Crystals that contain barium: Young's modulus, elastic constant C44, mean nearest-neighbour distance and elastic constant C33

This table holds Young's modulus, elastic constant C44, mean nearest-neighbour distance and elastic constant C33 for 13 crystals that contain barium, each obtained from PET-OMAD-S calculations run in UPET 0.3.1.

| crystal | Young's modulus (GPa) | C44 (GPa) | mean nearest-neighbour distance (Å) | C33 (GPa) |
|---|---|---|---|---|
| Ba5Ge3H (I4/mcm) | 28 | 10.72 | 2.81 | 33.29 |
| BaGa2 (P4/nmm) | 37 | 13.35 | 2.93 | 34.38 |
| BaLiSb (P6_3/mmc) | 56 | 25.50 | 3.08 | 43.13 |
| BaSrHgP2 (P3m1) | 56 | 25.80 | 2.88 | 49.15 |
| Ba3Si2 (P4_32_12) | 42 | 20.61 | 2.97 | 60.22 |
| Ba2WMoO8 (I-4) | 65 | 26.56 | 1.94 | 80.70 |
| BaWMoPbO8 (I-4) | 58 | 23.31 | 1.93 | 83.71 |
| BaPdTe (I4_1md) | 60 | 19.65 | 2.96 | 107.03 |
| Ba2ScVN4 (P4mm) | 108 | 33.47 | 2.14 | 122.70 |
| BaTaS3 (P6_3/mmc) | 42 | 4.68 | 2.66 | 135.05 |
| BaCaPd4P4 (I4/mmm) | 119 | 36.23 | 2.56 | 204.06 |
| Ba2CaMoO6 (I4/m) | 134 | 34.34 | 2.13 | 221.82 |
| Ba2TaInO6 (P4/mmm) | 208 | 71.43 | 2.18 | 223.57 |

Of all entries, Ba2TaInO6 reaches the highest Young's modulus (208 GPa), while Ba5Ge3H has the lowest (28 GPa). Crystals with a higher elastic constant C44 mostly have a higher Young's modulus as well. BaLiSb and BaPdTe go against this: BaLiSb has the higher elastic constant C44 (25.50 GPa against 19.65 GPa), yet its Young's modulus is lower, 56 GPa against 60 GPa. The 4 crystals that contain oxygen have a mean Young's modulus of 116 GPa, the others one of 61 GPa.